# Table of distance to the site's neighbours, change in volume per atom and substitution energy for hafnium-doped crystals

The table lists the distance to the site's neighbours, change in volume per atom and substitution energy of 11 hafnium-doped crystals, calculated with PET-OMat-S in UPET.

| crystal | crystal structure | defect | mean distance to neighbours (Å) | change in volume (%) | substitution energy (eV) |
|---|---|---|---|---|---|
| NiSi2 | fluorite | Hf-doped, cell of 24 atoms | 2.617 | 5.451 | 2.3 |
| YAuGe | P6_3mc | Hf-doped, cell of 24 atoms | 3.191 | −1.467 | 1.7 |
| YC2 | I4/mmm | Hf-doped, cell of 24 atoms | 2.514 | −3.154 | 1.1 |
| YCuO2 | R-3m | Hf-doped, cell of 28 atoms | 2.118 | −2.116 | 0.5 |
| Ti4Nb3Al9 | P4/mmm | Hf-doped, cell of 32 atoms | 2.904 | 1.113 | 0.3 |
| TiSi3C4 | P-4m2 | Hf-doped, cell of 32 atoms | 2.127 | 1.333 | 0.2 |
| UReB4 | Cmmm | Hf-doped, cell of 24 atoms | 2.776 | −1.345 | 0.1 |
| ZrNi5 | F-43m | Hf-doped, cell of 24 atoms | 2.791 | −0.341 | −0.1 |
| ZrTi3O8 | C222 | Hf-doped, cell of 36 atoms | 2.070 | 1.727 | −1.5 |
| SrAgBiSe3 | P2_1/m | Hf-doped, cell of 24 atoms | 2.743 | −2.972 | −2.2 |
| InRu | CsCl type | Hf-doped, cell of 32 atoms | 2.801 | −0.083 | −2.5 |

The substitution energy ranges from −2.5 eV for Hf-doped InRu to 2.3 eV for Hf-doped NiSi2. In this table the substitution energy and the change in volume per atom show no clear relation. The mean substitution energy is 1.1 eV among the 3 crystals that contain yttrium and −0.4 eV among the rest.

Each defect is neutral, and its energy is taken relative to the pure elements, with which atoms are exchanged.